Table of elastic constant C13 and band gap for crystals that contain bismuth

We calculated the elastic constant C13 and band gap of 7 crystals that contain bismuth with WC, using SIESTA. The results are listed below.

| crystal | C13 (GPa) | band gap (eV) |
|---|---|---|
| AlBiO3 (R-3c) | 95.2 | 2.342 |
| AlFeBi2O6 (R3) | 70.7 | 0.849 |
| CuBiNF (P3m1) | 40.2 | 0.436 |
| InBi (P4/nmm) | 31.4 | 0.000 |
| AlGaBi2 (P3m1) | 22.1 | 0.000 |
| BaAgBi (P6_3/mmc) | 21.6 | 0.000 |
| Cs2AuBiBr6 (P4/mmm) | 12.4 | 0.000 |

Crystals with a higher elastic constant C13 mostly have a larger band gap as well. Of all entries, AlBiO3 has the highest elastic constant C13 (95.2 GPa) and Cs2AuBiBr6 the lowest elastic constant C13 (12.4 GPa). The 3 crystals that contain aluminium have a mean elastic constant C13 of 62.7 GPa, the others a mean of 26.4 GPa.